# Lattice thermal conductivity at 300 K and maximum zone-centre phonon frequency without LO shift for a set of crystals of space group P3m1

This table lists the lattice thermal conductivity at 300 K and maximum zone-centre phonon frequency without LO shift of 16 crystals of space group P3m1, which I calculated with PBEsol in the unnamed code.

\begin{tabular}{lrr}
\hline
crystal & lattice thermal conductivity at 300 K (W/(m K)) & max. phonon at Γ, no LO shift (cm⁻¹) \\
\hline
Cd3Te2S & 3.6 & 262 \\
Hg3Se2S & 0.7 & 265 \\
AlGa3P4 & 57.9 & 443 \\
MgCd3Te2Se2 & 3.9 & 270 \\
Al2GaInP4 & 31.1 & 440 \\
Zn3Hg3Se2S4 & 1.8 & 324 \\
AlIn2Sb2As & 9.8 & 341 \\
MgZn2Te3 & 9.6 & 276 \\
In6As5P & 19.0 & 308 \\
Ga4AsP3 & 43.5 & 374 \\
AlGa2InSb4 & 11.6 & 309 \\
MgZn3S4 & 17.9 & 389 \\
Zn2Cd2Te3Se & 2.4 & 214 \\
Al2Ga4Sb3P3 & 13.5 & 423 \\
Al3Ga2InN6 & 92.7 & 813 \\
Ga4B2Sb3As3 & 5.2 & 566 \\
\hline
\end{tabular}

I find the highest lattice thermal conductivity at 300 K for Al3Ga2InN6 (92.7 W/(m K)) and the lowest lattice thermal conductivity at 300 K for Hg3Se2S (0.7 W/(m K)). Most crystals with a higher maximum zone-centre phonon frequency without LO shift also come out with a higher lattice thermal conductivity at 300 K. This does not hold for Ga4B2Sb3As3 and In6As5P: Ga4B2Sb3As3 has the higher maximum zone-centre phonon frequency without LO shift of the two, 566 cm⁻¹ against 308 cm⁻¹, and still the lower lattice thermal conductivity at 300 K, 5.2 W/(m K) against 19.0 W/(m K). The mean lattice thermal conductivity at 300 K comes to 36.5 W/(m K) over the 7 crystals that contain gallium, and to 7.6 W/(m K) over all others.